Table of formation energy and mean nearest-neighbour distance for crystals that contain calcium

The table lists formation energy and mean nearest-neighbour distance for 11 crystals that contain calcium. All values were calculated with LDA in CP2K.

```
crystal,structure,formation energy (eV/atom),mean nearest-neighbour distance (Å)
CaMgSiCO6,R3,-2.60,1.572
CaSiSnO5,C2/c,-2.77,1.779
CaTiO3,R-3,-3.46,1.945
CaMg2Hg3O6,C2/m,-1.77,2.016
CaZn2CdO4,P3m1,-1.79,2.025
CaGaSiH,P3m1,-0.49,2.039
Ca3AsF3,Pm-3m,-2.69,2.628
CaGe2,P6_3mc,-0.53,2.651
Ca3GeS,Pnma,-1.25,2.758
CaZnGeBi2,P-6m2,-0.13,2.761
Ca3GeS,Pm-3m,-1.01,2.792
```

At -0.13 eV/atom, CaZnGeBi2 has the highest formation energy in the table. At the other end stands CaTiO3, with -3.46 eV/atom. In most pairs of crystals, the one with the higher formation energy also has the larger mean nearest-neighbour distance. The tendency fails for CaMg2Hg3O6 and Ca3AsF3. The formation energy is -1.77 eV/atom for CaMg2Hg3O6 and -2.69 eV/atom for Ca3AsF3. The mean nearest-neighbour distance is 2.016 Å for CaMg2Hg3O6 and 2.628 Å for Ca3AsF3, so that of CaMg2Hg3O6 is smaller. The comparison of CaGaSiH with Ca3GeS (Pnma) gives one more exception. The formation energy is -0.49 eV/atom for CaGaSiH and -1.25 eV/atom for Ca3GeS (Pnma), so CaGaSiH has the higher value. The mean nearest-neighbour distance is 2.039 Å for CaGaSiH and 2.758 Å for Ca3GeS (Pnma), which makes it smaller for CaGaSiH.